## Results for crystals of space group C2/m: band gaps

Calculations with PBE in CP2K 2026.2 provided the band gaps of the 8 crystals of space group C2/m collected in the following table. Prior to these calculations, the structures were relaxed with PBEsol. The mean atomic mass follows from the formula of each compound and is included for reference, not as a calculated result.

```
crystal        mean atomic mass (u)  band gap (eV)
RbK5F6                        32.91           6.18
HfSi2Ge4SnO16                 37.49           2.03
Cs4NiPdSb4                   118.38           0.45
Bi8TeSe3O8                   108.22           0.32
MnBi2Se4                     112.68           0.26
Pb6SeS5                      123.54           0.25
Ti2CN                         30.44           0.00
CrWSi4                        58.03           0.00
```

No evident connection between the mean atomic mass and the band gap can be discerned in these data. Band gaps from PBE are, as a rule, somewhat smaller than the measured ones. Calculations of this kind do not establish whether all of these crystals can be synthesized, and some of them exist only as theoretical structures.